## Computed density and band gap of selected crystals that contain sulfur

For 8 crystals that contain sulfur, density and band gap were computed at the WC level using SIESTA and are summarized in the table. Mean atomic mass is determined by the formula and was not computed.

\begin{tabular}{lrrrr}
\hline
crystal & structure & density (g/cm³) & band gap (eV) & mean atomic mass (u) \\
\hline
Hg5Se4S & I-4m2 & 7.7 & 0.00 & 135.09 \\
AlAuSeS & Pmn2\_1 & 7.2 & 0.00 & 83.75 \\
In2TeS & Ama2 & 5.7 & 0.00 & 97.32 \\
SrBiAsS6 & P312 & 4.1 & 0.00 & 62.65 \\
ZrTiS4 & Cmmm & 3.5 & 0.00 & 44.56 \\
Sr2CaS3 & P-3m1 & 3.4 & 2.30 & 51.92 \\
TiS2 & Fd-3m & 3.3 & 0.00 & 37.33 \\
K2S3 & Cmc2\_1 & 2.2 & 1.15 & 34.88 \\
\hline
\end{tabular}

A higher mean atomic mass is mostly accompanied by a higher density. For In2TeS and AlAuSeS the trend does not hold: In2TeS has the higher mean atomic mass (97.32 u, 83.75 u for AlAuSeS), and its density of 5.7 g/cm³ is lower than the 7.2 g/cm³ of AlAuSeS. Density is the mean atomic mass divided by the volume per atom. For In2TeS the volume per atom is 28.2 Å³, against 19.4 Å³ for AlAuSeS, which makes In2TeS less dense despite its heavier atoms. Among the listed crystals, density is highest for Hg5Se4S (7.7 g/cm³) and lowest for K2S3 (2.2 g/cm³).